This table gives 7 films that contain zirconium and their density of states near the Fermi level and mean nearest-neighbour distance. All values come from r2SCAN+D3(BJ) calculations run in the unnamed plane-wave code.

| crystal | crystal structure | film | DOS within 0.2 eV of the Fermi level (states/eV per atom) | mean nearest-neighbour distance (Å) |
|---|---|---|---|---|
| Zr3O2(10-11) | R-3c | 11.5 Å | 0.485 | 2.19 |
| ZrTiSi2(010) | Pmn2_1 | 20.1 Å | 0.437 | 2.51 |
| Zr2SiGe(100) | Pmn2_1 | 7.6 Å | 0.428 | 2.58 |
| LiZrTa(10-10) | P6_3/mmc | 16.5 Å | 0.705 | 2.64 |
| Zr3Si(100) | P4_2/n | 10.9 Å | 1.015 | 2.74 |
| ZrAl3(100) | I4/mmm | 6.0 Å | 0.602 | 2.82 |
| Zr4AgAu(110) | P4/mmm | 4.6 Å | 1.228 | 2.84 |

Among these crystals, the mean nearest-neighbour distance is largest for Zr4AgAu(110) and smallest for Zr3O2(10-11). The values are 2.84 Å and 2.19 Å. Crystals with a larger mean nearest-neighbour distance mostly have a higher density of states near the Fermi level as well. Compare Zr2SiGe(100) and Zr3O2(10-11). The mean nearest-neighbour distance is 2.58 Å for Zr2SiGe(100) and 2.19 Å for Zr3O2(10-11). The density of states near the Fermi level is 0.428 states/eV per atom for Zr2SiGe(100) and 0.485 states/eV per atom for Zr3O2(10-11). So Zr2SiGe(100) has the larger mean nearest-neighbour distance but the lower density of states near the Fermi level. A similar mean nearest-neighbour distance does not mean a similar density of states near the Fermi level. ZrAl3(100) and Zr4AgAu(110) have a mean nearest-neighbour distance of 2.82 Å and 2.84 Å, but a density of states near the Fermi level of 0.602 states/eV per atom and 1.228 states/eV per atom.